# Crystals that contain aluminium and their formation energies

Here we collect the formation energies of 12 crystals that contain aluminium. The values come from calculations with PBE+D3(BJ), run in GPAW. The mean atomic mass is not a calculated result. It follows from the formula.

```
crystal         structure  mean atomic mass (u)  formation energy (eV/atom)
AlAgNCl               R3m                  46.1                        0.20
AlB7P8              P-6m2                  21.9                        0.15
AlInSbN                Pm                  69.4                       -0.12
Al2B4P3N3              Cm                  19.3                       -0.32
Al3SbAsP               Cm                  51.4                       -0.33
AlGa2In9Te3Se9       P31m                  95.6                       -0.42
VAlS4                P2/m                  34.4                       -0.88
AlB5N6               Amm2                  13.8                       -0.98
AlAuO2             P4/mmm                  64.0                       -1.05
AlAgCl4              C2/m                  46.1                       -1.22
AlCuO2             P4/mmm                  30.6                       -1.27
AlAgO2             P4/mmm                  41.7                       -1.32
```

The mean atomic mass and the formation energy show no clear relation in this table. The series AlCuO2 -1.27 eV/atom, AlAgO2 -1.32 eV/atom, AlAuO2 -1.05 eV/atom changes one element down a group. Its formation energy follows no single direction.